The density of states near the Fermi level and substitution energy in this table were calculated for 16 point defects in crystals that contain germanium with r2SCAN. The calculations were run in the unnamed plane-wave code.

```
crystal	crystal structure	defect	DOS within 0.4 eV of the Fermi level (states/eV per atom)	substitution energy (eV)
WSiGe	Cm	Bi-doped, cell of 36 atoms	0.183	3.8
Cu2GeS3	Imm2	As-doped, cell of 30 atoms	0.196	1.4
Ta2NbGe6	C222	W-doped, cell of 36 atoms	0.314	1.2
ThGeTe	I4/mmm	P-doped, cell of 30 atoms	0.250	0.8
TaGe2	P6_222	In-doped, cell of 27 atoms	0.299	0.7
Mo3Ge	Pm-3n	W-doped, cell of 32 atoms	0.481	0.4
Cu2GeSe2S	Imm2	Sb-doped, cell of 30 atoms	0.293	0.3
Si3Ge4Sn	Cm	Al-doped, cell of 32 atoms	0.103	0.2
GeSn	Imm2	As-doped, cell of 30 atoms	0.129	0.2
Si2GeC	P3m1	As-doped, cell of 36 atoms	0.178	0.0
Hf4Co7Ge6	Im-3m	Ni-doped, cell of 34 atoms	0.512	0.0
Ti3VSi2Ge2	Pmmm	Al-doped, cell of 32 atoms	0.604	0.0
BaMg2Ge2	I4/mmm	Li-doped, cell of 25 atoms	0.227	-0.1
IrGe4	P3_121	As-doped, cell of 30 atoms	0.190	-0.2
CaAu2Ge2	I4/mmm	Al-doped, cell of 25 atoms	0.322	-0.5
Si3Ge3Sn2C2	R3m	Ga-doped, cell of 30 atoms	0.120	-0.6
```

No clear connection between the density of states near the Fermi level and the substitution energy can be seen among these crystals. Averaged over the 3 crystals that contain tin, the density of states near the Fermi level is 0.117 states/eV per atom, compared with 0.311 states/eV per atom for the rest.